For 18 crystals of space group R3m, the table gives the density and volume per atom as obtained from PBEsol calculations carried out with the unnamed code. Unlike the other columns, the mean atomic mass needs no calculation. It is fixed by the formula alone.

```
crystal     density (g/cm³)  mean atomic mass (u)  volume per atom (Å³)
SiGe4Sn5               5.34                 91.22                  28.3
Mg4TeSe3               3.44                 57.72                  27.8
Ga2In3As5              5.49                 85.85                  26.0
K2Ga3In3               5.29                 78.98                  24.8
Al7SbAs6               3.81                 54.30                  23.7
K2Ga3Cd3               5.52                 78.07                  23.5
In4Ag4Se7S             7.17                 92.23                  21.4
ZnGaAsS                4.78                 60.52                  21.0
Mg5Zn3Se8              5.05                 59.34                  19.5
Ga4As2PN               5.15                 59.21                  19.1
AsP                    4.80                 52.95                  18.3
La3AgIr8              15.66                171.86                  18.2
ZrHf3Mo8              10.95                116.19                  17.6
Ga2B3As5               5.35                 54.65                  17.0
Pt4Si3Ge              12.96                117.15                  15.0
GaInN2                 6.59                 53.14                  13.4
TaSi8SnC10             4.77                 32.22                  11.2
TiWBC                 10.12                 63.63                  10.4
```

The density and the mean atomic mass go roughly hand in hand: a higher density usually comes with a higher mean atomic mass. GaInN2 and ZnGaAsS go against this trend. GaInN2 has the higher density of the two (6.59 g/cm³ against 4.78 g/cm³), yet its mean atomic mass, 53.14 u, is lower than that of ZnGaAsS, 60.52 u. Why is ZnGaAsS less dense than GaInN2 when its atoms are heavier? The volume per atom of ZnGaAsS is 21.0 Å³, against 13.4 Å³ for GaInN2. Because density equals the mean atomic mass divided by the volume per atom, the extra room taken by each atom of ZnGaAsS accounts for its lower density. Another case of this kind is AsP compared with Mg4TeSe3. Although the density of AsP (4.80 g/cm³) is higher than that of Mg4TeSe3 (3.44 g/cm³), the mean atomic mass of AsP (52.95 u) is lower than that of Mg4TeSe3 (57.72 u). Although the atoms of Mg4TeSe3 are heavier, it is the less dense of the two, because they take up more room: the volume per atom is 27.8 Å³ for Mg4TeSe3 against 18.3 Å³ for AsP. Since density is the mean atomic mass divided by the volume per atom, the larger volume more than offsets the heavier atoms. The highest density in the table belongs to La3AgIr8 (15.66 g/cm³), the lowest to Mg4TeSe3 (3.44 g/cm³).

Calculations of this kind cannot tell us whether all of these crystals can actually be made, and some of them exist only on paper.